## Crystals of three elements: band gaps

This table reports calculated band gaps for 18 crystals of three elements. The calculations were made with HSEsol in VASP 6.6.1. The geometry of each crystal comes from a prior relaxation with PBEsol. The mean atomic mass is fixed by the formula of each crystal and is therefore not a calculated result.

| crystal | structure | mean atomic mass (u) | band gap (eV) |
|---|---|---|---|
| RhAsTe | P2_13 | 101.8 | 1.009 |
| Zr3TiSe8 | P-43m | 79.4 | 1.038 |
| ZnGa2Se4 | I-4 | 74.4 | 2.377 |
| Cs2PdCl6 | Fm-3m | 65.0 | 2.582 |
| MgHgO2 | P-4m2 | 64.2 | 1.144 |
| GaIn3N4 | Cm | 58.8 | 1.005 |
| Al3SbAs2 | Imm2 | 58.8 | 1.642 |
| CdPdP4 | Pc | 57.1 | 0.735 |
| Ga2AsN | P3m1 | 57.1 | 0.000 |
| ScInN2 | R3m | 46.9 | 2.261 |
| BaTiO3 | C222_1 | 46.6 | 3.411 |
| NbInO4 | Cmmm | 45.3 | 3.499 |
| HfSiO4 | P4/nbm | 45.1 | 5.754 |
| KCdF3 | cubic perovskite | 41.7 | 4.941 |
| Si3Ge3N8 | P-6 | 29.6 | 4.617 |
| CaTiO3 | R3m | 27.2 | 3.784 |
| Mg3ZnO4 | Pm-3m | 25.3 | 4.061 |
| NaLi7O4 | Cm | 11.3 | 5.889 |

The band gap ranges from 0.000 eV for Ga2AsN to 5.889 eV for NaLi7O4. Where one crystal has a larger band gap than another, its mean atomic mass is in most cases lower. The tendency does not hold for ZnGa2Se4 and CdPdP4. The band gap is 2.377 eV for ZnGa2Se4 and 0.735 eV for CdPdP4, so it is larger for ZnGa2Se4, whereas the mean atomic mass of ZnGa2Se4 (74.4 u) is higher than that of CdPdP4 (57.1 u). Cs2PdCl6 and Ga2AsN also depart from the tendency. Although the band gap of Cs2PdCl6 is larger, at 2.582 eV compared with 0.000 eV for Ga2AsN, its mean atomic mass (65.0 u) is higher than that of Ga2AsN (57.1 u). The band gap does not separate RhAsTe and GaIn3N4 (1.009 eV against 1.005 eV), but the mean atomic mass does, at 101.8 u and 58.8 u.